Data on ionisation energy and surface energy for films that contain tellurium

Using Quantum ESPRESSO with LDA, we calculated the ionisation energy and surface energy of 13 films that contain tellurium, and the results are collected in the table.

```
crystal	crystal structure	film	ionisation energy (eV)	surface energy (J/m²)
Zn5TeS4(100)	I-4m2	7.7 Å	5.20	0.543
Pb2TeSe(11-20)	R-3m	8.8 Å	4.92	0.426
Sb4Te3S3(010)	C2/m	8.1 Å	5.07	0.401
Zn5TeSe4(11-20)	R3m	4.0 Å	5.83	0.401
MgCdTe2(11-20)	P3m1	4.5 Å	5.96	0.336
Cd5Te4S(11-20)	R3m	8.9 Å	5.52	0.315
HgCdTe2(11-20)	P3m1	6.8 Å	5.45	0.280
ZnHg4Te5(100)	Imm2	9.0 Å	5.04	0.275
HgZnTe2(11-20)	R3m	4.4 Å	5.35	0.269
Na2Te(111)	antifluorite	4.1 Å	4.37	0.252
ScIn3Te4(100)	I-42m	8.3 Å	5.26	0.251
Hg3TeS2(11-20)	P3m1	4.3 Å	5.45	0.211
Hg2TeSe(11-20)	P3m1	8.8 Å	5.35	0.209
```

No clear relation between ionisation energy and surface energy appears in this table. Of the entries, 5 contain mercury. Their mean surface energy is 0.249 J/m², against 0.366 J/m² for the remainder.